Computed density, elastic constant C11 and elastic constant C33 of selected crystals of two elements

Listed here are 6 crystals of two elements with their density, elastic constant C11 and elastic constant C33. The values were calculated with MACE-MPA-0, using MACE 0.3.16.

```
crystal  structure  density (g/cm³)  C11 (GPa)  C33 (GPa)
Co3Rh         R-3m            9.646     393.05     387.81
NbAl        P4/mmm            5.901     329.20     242.83
Ge3Sb4        P31c            5.303      37.27      48.57
AlMo          R-3m            6.608     213.44     313.83
SiSn         P-6m2            4.412      84.77     122.64
Zr8O13         R-3            5.093     180.27     191.21
```

A higher density generally goes with a higher elastic constant C33 in this table, with some exceptions. One exception is Ge3Sb4: its density of 5.303 g/cm³ is higher than the 4.412 g/cm³ of SiSn, but its elastic constant C33, 48.57 GPa, is lower than that of SiSn, 122.64 GPa.